**Density of states near the Fermi level, maximum shift of a host atom and defect formation energy for a set of point defects in crystals that contain tungsten**

For 9 point defects in crystals that contain tungsten, the density of states near the Fermi level, maximum shift of a host atom and defect formation energy below were calculated with PBEsol in the unnamed code.

| crystal | crystal structure | defect | DOS within 0.4 eV of the Fermi level (states/eV per atom) | max. shift of a host atom (Å) | defect formation energy (eV) |
|---|---|---|---|---|---|
| Al10WMo | P312 | Al vacancy (site 5 of 5), cell of 35 atoms | 0.282 | 0.144 | 2.2 |
| TiWSi3C5 | P3m1 | Si vacancy (site 3 of 3), cell of 39 atoms | 0.290 | 0.247 | 5.3 |
| Ta3WMo2 | Amm2 | W-on-Ta antisite (next to 4 Mo, 6 Ta and 4 W), cell of 24 atoms | 0.625 | 0.026 | 0.0 |
| Ta3W2 | Fmmm | O interstitial, cell of 36 atoms | 0.712 | 0.353 | -3.3 |
| W2MoSi4Ge2 | Fmm2 | Ge-on-Si antisite (next to 1 Ge, 3 Mo, 4 Si and 2 W), cell of 27 atoms | 0.173 | 0.029 | 0.6 |
| WMo8 | I4/mmm | W-on-Mo antisite (next to 6 Mo and 2 W), cell of 27 atoms | 0.626 | 0.003 | 0.0 |
| TiW | P2_1/m | N interstitial, cell of 33 atoms | 1.085 | 0.306 | -2.8 |
| WMo2C3 | P-6m2 | N interstitial, cell of 25 atoms | 0.187 | 0.620 | 3.8 |
| W4Si7Ge | Amm2 | H interstitial, cell of 37 atoms | 0.160 | 0.152 | 1.3 |

Crystals with a higher density of states near the Fermi level mostly have a lower defect formation energy. The tendency does not hold for the Si vacancy in TiWSi3C5 against the Ge-on-Si antisite in W2MoSi4Ge2. With a density of states near the Fermi level of 0.290 states/eV per atom against 0.173 states/eV per atom, the Si vacancy in TiWSi3C5 still has a defect formation energy of 5.3 eV, which is higher than the 0.6 eV of the Ge-on-Si antisite in W2MoSi4Ge2. Another exception follows from the N interstitial in WMo2C3 and the H interstitial in W4Si7Ge. Although the N interstitial in WMo2C3 has a higher density of states near the Fermi level (0.187 states/eV per atom, against 0.160 states/eV per atom for the H interstitial in W4Si7Ge), its defect formation energy is higher: 3.8 eV against 1.3 eV. Each defect is neutral, and its energy is taken for atoms exchanged with the pure elements.